A table of ionisation energy and band gap for films that contain phosphorus

The table below lists the ionisation energy and band gap of 11 films that contain phosphorus, and every value in it was calculated with PBE in GPAW 26.7.0. The geometry of each crystal was taken from a previous relaxation, which used PBEsol as its method.

| crystal | crystal structure | film | ionisation energy (eV) | band gap (eV) |
|---|---|---|---|---|
| NbP(110) | I4_1md | 8.2 Å | 3.93 | 0.00 |
| Al6Sb3AsP2(010) | Cm | 12.4 Å | 4.75 | 0.62 |
| Al7As5P2(110) | – | 14 Å, P at the surface | 5.28 | 0.80 |
| InBP2(11-20) | P3m1 | 3.6 Å | 5.26 | 0.87 |
| In3Sb2P(11-20) | P3m1 | 8.9 Å | 4.61 | 0.96 |
| In3SbP2(11-20) | P3m1 | 8.6 Å | 4.92 | 1.03 |
| AlGa2P2N(100) | Imm2 | 3.6 Å | 5.19 | 1.12 |
| AlGaInP3(11-20) | P3m1 | 7.9 Å | 5.38 | 1.38 |
| AlGa2P3(100) | I-4m2 | 3.9 Å | 5.74 | 2.07 |
| Na3PS4(001) | I-43m | 17.3 Å | 5.72 | 2.39 |
| GaPO4(100) | I-4 | 9.9 Å | 8.12 | 3.32 |

Reading down the column, we find that the band gap is largest for GaPO4(100), at 3.32 eV, and smallest for NbP(110), at 0.00 eV. There is a clear trend between the ionisation energy and the band gap. On the whole, the crystals with a higher ionisation energy also show a larger band gap. The comparison of Al7As5P2(110) with In3SbP2(11-20) goes against the trend. Although Al7As5P2(110) has the higher ionisation energy of the two, 5.28 eV rather than 4.92 eV, its band gap is smaller: 0.80 eV against 1.03 eV. If we separate the crystals that contain gallium from the others, we find a mean band gap of 1.97 eV for these 4 and 0.95 eV for the remaining ones.